For 9 crystals of space group C2 that contain phosphorus, the formation energy, Debye temperature and bulk modulus given here come from PET-OMat-S+D3(BJ) calculations run in UPET.

| crystal | formation energy (eV/atom) | elastic Debye temperature (K) | bulk modulus (GPa) |
|---|---|---|---|
| Cd2As3P | -0.0006 | 212 | 41.2 |
| Cd2AsP3 | -0.0414 | 250 | 44.9 |
| In5As3P2 | -0.1710 | 255 | 57.3 |
| Cd2Sn2AsP3 | -0.0673 | 266 | 59.1 |
| Cd2Ge2AsP3 | -0.0593 | 307 | 66.5 |
| Ga2In3P5 | -0.2669 | 332 | 71.3 |
| AlGa2In2P5 | -0.3355 | 364 | 75.5 |
| Hf3Si3P8 | -0.3587 | 324 | 77.1 |
| TaNbP2 | -1.0353 | 484 | 207.5 |

- The formation energy of Cd2As3P, -0.0006 eV/atom, is the highest formation energy listed, while that of TaNbP2, -1.0353 eV/atom, is the lowest formation energy.
- In general, the bulk modulus is lower where the formation energy is higher.
- Compare Cd2Ge2AsP3 with In5As3P2: the formation energy is -0.0593 eV/atom against -0.1710 eV/atom, while the bulk modulus is 66.5 GPa against 57.3 GPa, so the bulk modulus of Cd2Ge2AsP3 is higher despite its higher formation energy.
- Averaged over the 5 crystals that contain arsenic, the formation energy is -0.0679 eV/atom, compared with -0.4991 eV/atom for the rest.